Density and mean nearest-neighbour distance of crystals that contain osmium

The density and mean nearest-neighbour distance in this table came from MACE-MPA-0 calculations run in MACE, one for each of the 13 crystals that contain osmium.

| crystal | structure | density (g/cm³) | mean nearest-neighbour distance (Å) |
|---|---|---|---|
| RuOsB4 | Pmm2 | 10.346 | 1.9058 |
| SrMnOsO4 | I4mm | 7.177 | 2.0237 |
| Sr2GaOsO6 | Fm-3m | 7.084 | 2.1456 |
| Sr2CaOsO6 | Fm-3m | 5.799 | 2.1622 |
| Ba2GaOsO6 | Fm-3m | 7.834 | 2.1866 |
| OsP2 | Pnnm | 9.410 | 2.2798 |
| OsS2 | Pa-3 | 9.327 | 2.3064 |
| OsS2 | rutile | 8.144 | 2.3141 |
| Os4Si3Ge | R3 | 13.623 | 2.3941 |
| OsSe2 | Pa-3 | 10.768 | 2.4850 |
| OsSi | CsCl type | 14.111 | 2.5554 |
| VAlOs2 | Heusler | 13.970 | 2.6058 |
| YOs2 | P6_3/mmc | 14.291 | 2.7899 |

YOs2 stood out with the largest mean nearest-neighbour distance of the set, 2.7899 Å, and RuOsB4 with the smallest mean nearest-neighbour distance, 1.9058 Å. Crystals whose mean nearest-neighbour distance was larger usually had a density that was higher as well, with some exceptions. An exception we marked was Ba2GaOsO6. Its mean nearest-neighbour distance of 2.1866 Å was larger than the 1.9058 Å of RuOsB4, but its density of 7.834 g/cm³ came out lower than the 10.346 g/cm³ of RuOsB4. Whether each of these crystals can be made was not something these calculations could answer, and some of them exist only on paper.